**On the lattice parameter b and band gap of crystals of space group Pmmm that contain germanium**

Calculations with AM05 in SIESTA were made for 10 crystals of space group Pmmm that contain germanium, and the lattice parameter b and band gap obtained from them are listed below.

| crystal | b (Å) | band gap (eV) |
|---|---|---|
| NbWMo2Ge8 | 6.64 | 0.000 |
| NbV2WGe8 | 6.59 | 0.000 |
| ZrSiGe2O8 | 6.44 | 1.003 |
| ZrHfSiGeO8 | 6.51 | 1.287 |
| TiGeO4 | 6.43 | 1.200 |
| Ti2GeSnO8 | 6.56 | 1.111 |
| Hf2NbWGe8 | 6.74 | 0.000 |
| HfGe3F10 | 6.36 | 2.563 |
| SiGeSn2O8 | 6.46 | 0.468 |
| Ta2NbWGe8 | 6.70 | 0.000 |

Splitting the table into the 4 crystals that contain niobium and the rest gave mean values of the band gap of 0.000 eV and 1.272 eV, respectively. Crystals with a larger lattice parameter b tended to have a smaller band gap. An exception was found in ZrHfSiGeO8 and ZrSiGe2O8. Although the lattice parameter b was larger for ZrHfSiGeO8 (6.51 Å) than for ZrSiGe2O8 (6.44 Å), the band gap of ZrHfSiGeO8 was larger: 1.287 eV against 1.003 eV. A further exception was Ti2GeSnO8. Its lattice parameter b (6.56 Å) was larger than that of SiGeSn2O8 (6.46 Å), yet its band gap (1.111 eV) was larger than the 0.468 eV found for SiGeSn2O8.